Elastic constant C13 and shear modulus of crystals that contain aluminium

Each row holds one of 14 crystals that contain aluminium, together with its elastic constant C13 and shear modulus. The values come from r2SCAN calculations run in the unnamed code.

| crystal | C13 (GPa) | shear modulus (GPa) |
|---|---|---|
| Al3Ga2InAs6 (P31m) | 32.05 | 41.68 |
| ScAl2GaSb4 (P4/mmm) | 35.30 | 18.54 |
| AlIn2AsP2 (P3m1) | 38.33 | 36.75 |
| AlIn2Sb3 (P-3m1) | 50.64 | 16.35 |
| Al3Ag (P4/mmm) | 54.83 | 47.46 |
| TiAl10W (P312) | 61.92 | 77.57 |
| Al2PN (P3m1) | 64.78 | 67.81 |
| Ti2Al5Mo (P4/mmm) | 81.87 | 72.61 |
| Al2RhIr (P3m1) | 92.02 | 70.14 |
| AlIn5N6 (P31m) | 94.91 | 65.81 |
| AlFeAu2O4 (R-3m) | 113.91 | 62.28 |
| Al3GaO6 (R3) | 124.67 | 146.08 |
| TiAlRu (I4mm) | 134.11 | 92.59 |
| Al2RhMo (P4/mmm) | 137.09 | 100.89 |

The highest elastic constant C13 in the table belongs to Al2RhMo, at 137.09 GPa, and the lowest to Al3Ga2InAs6, at 32.05 GPa. As a tendency, shear modulus and elastic constant C13 rise together. Entries with a higher shear modulus generally show a higher elastic constant C13. Not every pair follows this. TiAl10W has a higher shear modulus than AlFeAu2O4, 77.57 GPa against 62.28 GPa, yet its elastic constant C13 is lower: 61.92 GPa against 113.91 GPa. In the comparison of Al3Ga2InAs6 with AlIn2Sb3, the tendency breaks down as well. The shear modulus is higher for Al3Ga2InAs6 (41.68 GPa) than for AlIn2Sb3 (16.35 GPa), but the elastic constant C13 of Al3Ga2InAs6, 32.05 GPa, is lower than the 50.64 GPa found for AlIn2Sb3. Of the entries, 4 contain indium. Their mean elastic constant C13 is 53.98 GPa, while the remaining crystals average 90.05 GPa.